For 9 crystals of space group Fm-3m we calculated the density and volume per atom with rSCAN, using VASP, and the results are collected in the following table. We list the mean atomic mass for reference. It is worked out from the formula, not from the calculations.

| crystal | mean atomic mass (u) | density (g/cm³) | volume per atom (Å³) |
|---|---|---|---|
| Ba2NaIO6 | 52.1 | 6.0 | 14.4 |
| Li2NbVO6 | 25.4 | 3.7 | 11.2 |
| Rb2NbBiO6 | 56.9 | 6.7 | 14.2 |
| NaLaSn2O6 | 49.5 | 6.3 | 13.1 |
| K2NbVO6 | 31.8 | 4.4 | 11.9 |
| Rb2NbVO6 | 41.1 | 5.5 | 12.4 |
| Rb2InCuF6 | 46.3 | 4.9 | 15.7 |
| Rb2NaInF6 | 42.3 | 4.4 | 16.0 |
| Na2NbVO6 | 28.6 | 4.2 | 11.4 |

Of the crystals in the table, Rb2NaInF6 has the largest volume per atom, at 16.0 Å³, and Li2NbVO6 has the smallest volume per atom, at 11.2 Å³. On the whole, the mean atomic mass goes up with the volume per atom: where the volume per atom is larger, the mean atomic mass tends to be higher too. The tendency does not hold everywhere. Compare Rb2NaInF6 and Rb2NbBiO6: the volume per atom is 16.0 Å³ for Rb2NaInF6 and 14.2 Å³ for Rb2NbBiO6, while the mean atomic mass is 42.3 u for Rb2NaInF6 and 56.9 u for Rb2NbBiO6, so the mean atomic mass of Rb2NaInF6 is lower. The series Li2NbVO6 11.2 Å³, Na2NbVO6 11.4 Å³, K2NbVO6 11.9 Å³, Rb2NbVO6 12.4 Å³ swaps one element for the next one down its group, and each step raises the volume per atom. Taking only the 4 crystals that contain vanadium, we get a mean volume per atom of 11.7 Å³. The other crystals give 14.7 Å³.